## Properties of crystals of the CsCl type: density and lattice parameter a

The following entries cover 6 crystals of the CsCl type. Their density and lattice parameter a are calculated values, obtained with PBEsol in VASP. Unlike the other columns, the mean atomic mass comes from the formula rather than from the calculations.

```
crystal  mean atomic mass (u)  density (g/cm³)  a (Å)
BaS                        85              5.1   3.80
AgO                        62              9.1   2.83
SrO                        52              5.8   3.09
GaN                        42              7.1   2.70
AlN                        20              3.9   2.59
BN                         12              3.4   2.29
```

In this table the largest lattice parameter a belongs to BaS (3.80 Å) and the smallest to BN (2.29 Å). There is a general tendency for the lattice parameter a to be larger in crystals with a higher mean atomic mass. Compared with SrO, AgO has the higher mean atomic mass (62 u against 52 u) and yet the smaller lattice parameter a (2.83 Å against 3.09 Å).